Below are the elastic constant C11, minimum optical phonon frequency and transverse speed of sound of 11 crystals that contain zinc. These were computed, not measured. We used PBEsol as run in ABINIT.

```
crystal            C11 (GPa)  min. optical phonon at Γ (cm⁻¹)  transverse speed of sound (km/s)
CaZn3O4 (P-43m)       146.83                              133                               2.4
Zn2BeS3 (R3m)         136.00                               66                               3.3
MgZnSe2 (R-3m)        123.65                               53                               2.5
ZnBeTeSe (P3m1)       111.33                               53                               2.5
Zn3HgSeS3 (P3m1)      102.87                               28                               2.2
Zn3HgSe2S2 (P3m1)     100.05                               29                               2.1
Zn2HgSe2S (I-4m2)      96.26                               28                               2.0
Zn2HgTeS2 (P3m1)       94.95                               28                               1.9
MgZnSe2 (P3m1)         81.96                               50                               2.1
Zn2HgTe3 (I-4m2)       78.37                               29                               1.7
ZnIn2 (fluorite)       71.55                              103                               1.4
```

A higher transverse speed of sound generally went with a higher elastic constant C11. This was a tendency, not a strict rule. Compare MgZnSe2 (R-3m) with CaZn3O4. The transverse speed of sound of MgZnSe2 (R-3m) was 2.5 km/s, that of CaZn3O4 was 2.4 km/s. The elastic constant C11 came to 123.65 GPa and 146.83 GPa. So the elastic constant C11 of MgZnSe2 (R-3m) was lower, against the tendency. The elastic constant C11 ranged from 71.55 GPa for ZnIn2 to 146.83 GPa for CaZn3O4.